Densities of states near the Fermi level in crystals that contain hafnium

Here we compare densities of states near the Fermi level for 15 crystals that contain hafnium. The values come from calculations with PBE, run in FLEUR. Structure relaxation was done separately, with PBEsol. The mean atomic mass is not a calculated result. It follows from the formula.

```
crystal     structure  mean atomic mass (u)  DOS within 0.2 eV of the Fermi level (states/eV per atom)
HfTiCN           P3m1                 63.09                                                      0.388
HfNbO4          P-4m2                 55.90                                                      0.655
HfV2WN2          P4mm                 82.04                                                      0.539
Zr3HfAl2C2       P3m1                 66.27                                                      0.324
HfNb2MoN4        P2/m                 64.53                                                      0.267
HfNb        CsCl type                135.70                                                      1.881
Hf3CN             R-3                112.30                                                      0.649
Hf2InC       P6_3/mmc                120.95                                                      0.244
ZrHfMoSi6          P2                 59.35                                                      0.248
Zr3Hf4Sn         Pmm2                138.29                                                      0.907
Zr2Hf2WC5        R-3m                 78.33                                                      0.226
ScHfTi2Si4         Pm                 53.94                                                      0.471
HfVN2           P-6m2                 64.36                                                      0.440
HfTa2C3         P-3m1                 96.07                                                      0.274
HfMo2N3          Immm                 68.74                                                      0.456
```

- At the top of the range is HfNb, with the highest density of states near the Fermi level: 1.881 states/eV per atom. At the bottom is Zr2Hf2WC5, with 0.226 states/eV per atom.
- In this table, mean atomic mass and density of states near the Fermi level show no clear relation.
- Compare HfNb with Zr3Hf4Sn. Their mean atomic mass values, 135.70 u and 138.29 u, nearly match. Their density of states near the Fermi level values, 1.881 states/eV per atom and 0.907 states/eV per atom, clearly do not.
- A mean density of states near the Fermi level of 0.934 states/eV per atom holds for the 3 crystals that contain niobium. The remaining crystals average 0.430 states/eV per atom.